The table lists 17 crystals of space group Ama2 with their formation energy and mean nearest-neighbour distance, calculated with r2SCAN in VASP. Unlike the other columns, the mean atomic mass is fixed by the formula.

```
crystal     formation energy (eV/atom)  mean atomic mass (u)  mean nearest-neighbour distance (Å)
CdCu2GeS4                      -0.4151                 55.05                                2.297
CdCu2SnSe4                     -0.3812                 84.26                                2.451
Ga4TeSeS2                      -0.4276                 68.70                                2.561
CdCu2SiTe4                     -0.2053                 97.25                                2.597
ZnCu2GeSe4                     -0.4365                 72.62                                2.401
Ag2GePbTe4                     -0.1669                125.75                                2.703
ZnBeGeSnP4                     -0.2387                 48.70                                2.294
CuGeP2                         -0.0797                 49.53                                2.262
Al2CuAgTe4                     -0.3621                 91.97                                2.600
Ag2GePbO4                      -1.0573                 69.95                                1.974
In2HgTe4                       -0.3928                134.38                                2.805
TaNb2Sb                        -0.2927                122.13                                2.713
ZnSiAs2                        -0.2216                 60.83                                2.360
AlCuTe2                        -0.3904                 86.43                                2.574
Cu2HgSnTe4                     -0.1785                119.60                                2.644
MgAg2SnTe4                     -0.3837                108.64                                2.774
SiGe                            0.0141                 50.36                                2.378
```

SiGe has the highest formation energy (0.0141 eV/atom) and Ag2GePbO4 the lowest formation energy (-1.0573 eV/atom). In this set, the formation energy and the mean nearest-neighbour distance appear unrelated. Averaged over the 3 crystals that contain silicon, the formation energy is -0.1376 eV/atom. Over the remaining crystals it is -0.3717 eV/atom.